# How crystals that contain aluminium compare: band gap and effective electron mass

We calculated the band gap and effective electron mass of 11 crystals that contain aluminium. The method was r2SCAN+rVV10, and the program was the unnamed code. The results fill the table below. A separate method, PBEsol, was used earlier to relax the crystal structures. Unlike the other values, the mean atomic mass is fixed by the formula alone.

```
crystal	mean atomic mass (u)	band gap (eV)	electron mass (mₑ)
AlIn6As7 (I-4m2)	88.60	0.4	0.03
Al2GaInBP5 (R3m)	40.42	0.4	0.21
AlGaIn2O6 (R3)	42.23	2.8	0.26
Sc4Al2GaInN8 (P2/m)	33.15	1.3	0.32
AlIn2Cu3O6 (C2/m)	45.27	1.0	0.53
AlInCu2O4 (P-3m1)	41.61	1.0	0.56
TaAl2SbO8 (Cm)	40.39	3.6	0.57
La2LuAlO6 (P4/mmm)	57.58	1.5	0.62
La2YAlO6 (P4/mmm)	48.97	2.2	0.66
La2AlGaO6 (R-3)	47.05	4.9	1.33
TaNbAl2O8 (Cm)	37.98	4.1	1.53
```

As a rule, the effective electron mass goes up with the band gap. It is a tendency, not a law. The tendency does not hold for AlGaIn2O6 and AlInCu2O4. With 2.8 eV against 1.0 eV, AlGaIn2O6 has the larger band gap, but with 0.26 mₑ against 0.56 mₑ, its effective electron mass is smaller.